**Results for oxygen interstitials: defect formation energy and maximum gap near the Fermi level**

We calculated defect formation energy and maximum gap near the Fermi level for 13 oxygen interstitials with PBE. GPAW 26.7.0 was used for all runs. The results are listed below.

```
crystal    crystal structure                                                                       defect  defect formation energy (eV)  max. gap near the Fermi level (eV)
TiSiC2                  P3m1                                             O interstitial, cell of 37 atoms                          -1.1                               1.000
SiGe                      Pm                                             O interstitial, cell of 33 atoms                          -1.9                               0.335
GeO2                P4_12_12                                             O interstitial, cell of 25 atoms                           4.1                               2.207
AlIn3O6                   R3                                             O interstitial, cell of 41 atoms                           2.1                               1.233
HfSn3C4                P-43m                                             O interstitial, cell of 33 atoms                          -0.9                               1.288
Ba2LaNbO6               C2/m                                             O interstitial, cell of 31 atoms                           0.5                               3.044
InF3                    R-3c                                             O interstitial, cell of 33 atoms                           2.4                               2.426
YScAlN3                 C2/m                                             O interstitial, cell of 37 atoms                           0.0                               0.672
SiGeO4                  Cmmm                                             O interstitial, cell of 25 atoms                           4.0                               2.662
SiC                   P6_3mc  O interstitial, −0.75% biaxial strain in the (0001) plane, cell of 33 atoms                           1.4                               1.619
Al3InN4                 P3m1                                             O interstitial, cell of 33 atoms                           0.9                               1.368
Si                   diamond                                             O interstitial, cell of 33 atoms                          -2.3                               0.588
PbS                rock salt                                             O interstitial, cell of 33 atoms                          -0.2                               0.327
```

Where the defect formation energy is higher, the maximum gap near the Fermi level is mostly larger too. Compare the O interstitial in GeO2 with the O interstitial in Ba2LaNbO6. The defect formation energy is 4.1 eV for the O interstitial in GeO2 and 0.5 eV for the O interstitial in Ba2LaNbO6. The maximum gap near the Fermi level is 2.207 eV for the O interstitial in GeO2 and 3.044 eV for the O interstitial in Ba2LaNbO6, so the O interstitial in GeO2 has the smaller maximum gap near the Fermi level despite its higher defect formation energy. Of the crystals listed, 4 contain oxygen. Their mean maximum gap near the Fermi level is 2.287 eV, against 1.069 eV for the others.

All defects are neutral, and their energies refer to atoms exchanged with the pure elements.